**Table of band gap and ionisation energy, films that contain sodium**

Calculated band gap and ionisation energy for 6 films that contain sodium follow. Method: LDA, program: GPAW. The crystal structures used here had been relaxed with PBE.

<table>
<tr><th>crystal</th><th>crystal structure</th><th>film</th><th>band gap (eV)</th><th>ionisation energy (eV)</th></tr>
<tr><td>NaS(10-10)</td><td>P-62m</td><td>17.7 Å</td><td>0.2</td><td>3.95</td></tr>
<tr><td>NaInF4(11-20)</td><td>R-3m</td><td>7.8 Å</td><td>3.9</td><td>8.46</td></tr>
<tr><td>Na2ZnSnSb2(100)</td><td>–</td><td>9 Å, Sn at the surface</td><td>0.2</td><td>3.91</td></tr>
<tr><td>Na2Te(110)</td><td>antifluorite</td><td>12.9 Å</td><td>1.8</td><td>4.82</td></tr>
<tr><td>KNaCl2(11-20)</td><td>R-3m</td><td>6.4 Å</td><td>3.9</td><td>6.02</td></tr>
<tr><td>Na2MgZnSb2(100)</td><td>–</td><td>9 Å, Mg at the surface</td><td>0.3</td><td>3.67</td></tr>
</table>

A larger band gap generally goes with a higher ionisation energy, though not in every case. Na2MgZnSb2(100) and NaS(10-10) go against this tendency. Na2MgZnSb2(100) has the larger band gap (0.3 eV against 0.2 eV), yet its ionisation energy is lower: 3.67 eV against 3.95 eV. Ionisation energy ranges from 3.67 eV for Na2MgZnSb2(100) to 8.46 eV for NaInF4(11-20).